Crystals that contain barium: maximum zone-centre phonon frequency without LO shift, band gap and density of states near the Fermi level

For 9 crystals that contain barium, the table gives the maximum zone-centre phonon frequency without LO shift, band gap and density of states near the Fermi level as PBEsol calculations in CP2K yield them. The mean atomic mass does not come from the calculations but follows directly from the formula.

```
crystal            max. phonon at Γ, no LO shift (cm⁻¹)  mean atomic mass (u)  band gap (eV)  DOS within 0.2 eV of the Fermi level (states/eV per atom)
Ba2CuTeSe6 (I4/m)                                 222.8                  94.0          0.000                                                      0.267
Ba2ZrNbO6 (Fm-3m)                                 742.2                  55.5          0.000                                                      0.206
BaAlGe (P-6m2)                                    332.5                  79.0          0.000                                                      0.506
BaTaAsO2 (P4/mmm)                                 353.7                  85.0          0.000                                                      0.218
BaRh2P2 (I4/mmm)                                  383.4                  81.0          0.000                                                      0.585
BaPd2Sb2 (P4/mmm)                                 183.9                 118.7          0.000                                                      0.490
Ba3ZnO (Pm-3m)                                    195.8                  98.7          0.000                                                      0.972
BaSi (Cmcm)                                       350.6                  82.7          0.000                                                      0.353
BaPd2GeP (P4mm)                                   256.6                  90.8          0.000                                                      0.510
```

BaPd2Sb2 has the lowest maximum zone-centre phonon frequency without LO shift of the set and Ba2ZrNbO6 the highest, with 183.9 cm⁻¹ and 742.2 cm⁻¹. As a rule, the crystals with the higher maximum zone-centre phonon frequency without LO shift show the lower mean atomic mass. One exception involves BaTaAsO2 and BaAlGe. Although BaTaAsO2 has the higher maximum zone-centre phonon frequency without LO shift, with 353.7 cm⁻¹ against 332.5 cm⁻¹, its mean atomic mass of 85.0 u is higher than that of BaAlGe, 79.0 u.